**Values of elastic constant C13, elastic constant C12 and volume per atom for crystals that contain zinc**

The table lists elastic constant C13, elastic constant C12 and volume per atom for 6 crystals that contain zinc. All values were calculated with PBE in CP2K 2026.2.

| crystal | structure | C13 (GPa) | C12 (GPa) | volume per atom (Å³) |
|---|---|---|---|---|
| ZnGaInTe4 | I-4 | 18.91 | 23.95 | 33.4 |
| Zn2SeS | P3m1 | 35.42 | 46.37 | 22.0 |
| ZnGeN2 | R3m | 67.50 | 104.70 | 12.1 |
| CaZnPI | R3m | 0.13 | 21.49 | 29.5 |
| YZnGaO4 | R3m | 117.58 | 101.75 | 12.8 |
| Zn2TeS | R3m | 30.41 | 33.91 | 24.9 |

At 33.4 Å³, ZnGaInTe4 has the largest volume per atom in the table. At the other end stands ZnGeN2, with 12.1 Å³. The table shows a tendency. As the elastic constant C12 grows, the volume per atom mostly falls. The tendency fails for ZnGaInTe4 and CaZnPI. The elastic constant C12 is 23.95 GPa for ZnGaInTe4 and 21.49 GPa for CaZnPI. The volume per atom is 33.4 Å³ for ZnGaInTe4 and 29.5 Å³ for CaZnPI, so that of ZnGaInTe4 is larger.